Table of surface energy and minimum direct gap for films that contain titanium

For 8 films that contain titanium, the surface energy and minimum direct gap were calculated with PBEsol, using ABINIT 10.8.3, and are given below.

| crystal | crystal structure | film | surface energy (J/m²) | minimum direct gap (eV) |
|---|---|---|---|---|
| BaTiS4(110) | C2/c | 12.7 Å | 0.3 | 1.3 |
| HfTiO4(100) | C2 | 7.3 Å | 1.0 | 3.2 |
| BaTiAg2Se4(001) | I222 | 8.4 Å | 0.3 | 1.2 |
| TiO2(10-11) | P3_121 | 7.8 Å | 0.3 | 3.6 |
| MgTiAu2Ge2(11-20) | R3m | 4.3 Å | 1.2 | 0.2 |
| TiSiN2O(010) | Cc | 5.8 Å | 1.6 | 2.0 |
| RbTiPBr2(11-20) | P-6m2 | 4.2 Å | 0.2 | 0.6 |
| TiSiC2(10-10) | P6_3mc | 5.6 Å | 1.9 | 1.0 |

The calculated surface energy was highest for TiSiC2(10-10) (1.9 J/m²) and lowest for RbTiPBr2(11-20) (0.2 J/m²). No clear relation between the minimum direct gap and the surface energy was seen in this table.